## Mean nearest-neighbour distance and maximum atomic spin moment of crystals that contain oxygen

Calculations with vdW-DF-C09 in SIESTA gave the mean nearest-neighbour distance and maximum atomic spin moment listed here for 14 crystals that contain oxygen. No calculation is needed for the mean atomic mass, which follows from the formula.

```
crystal                    mean nearest-neighbour distance (Å)  max. spin moment of an atom (μB)  mean atomic mass (u)
TiFeBi2O6 (R-3)                                           2.06                             3.561                    62
Ba2ZrRuO6 (P4/mmm)                                        2.19                             0.209                    56
CrCdO2 (P4/mmm)                                           2.08                             2.964                    49
SrRuO3 (cubic perovskite)                                 2.12                             0.874                    47
Sr2Fe2S2OF2 (I4/mmm)                                      2.33                             3.168                    45
CdNiO4 (Amm2)                                             1.95                             0.168                    39
CaRh2O6 (P-31m)                                           1.99                             0.418                    38
NbCrO4 (I-4m2)                                            1.98                             2.608                    35
CrClO (Pmmn)                                              2.08                             2.848                    34
LiFeAs2O7 (C2)                                            1.77                             4.002                    30
MgFe2O4 (Cmcm)                                            1.96                             3.464                    29
CaCo2O6 (P-31m)                                           1.89                             1.107                    28
MgCr2O4 (Cmcm)                                            1.97                             2.596                    27
NiH2O2 (P-3m1)                                            1.21                             1.581                    19
```

Here the mean atomic mass shows no consistent relation to the maximum atomic spin moment. LiFeAs2O7 has the largest maximum atomic spin moment, 4.002 μB, while CdNiO4 has the smallest, 0.168 μB.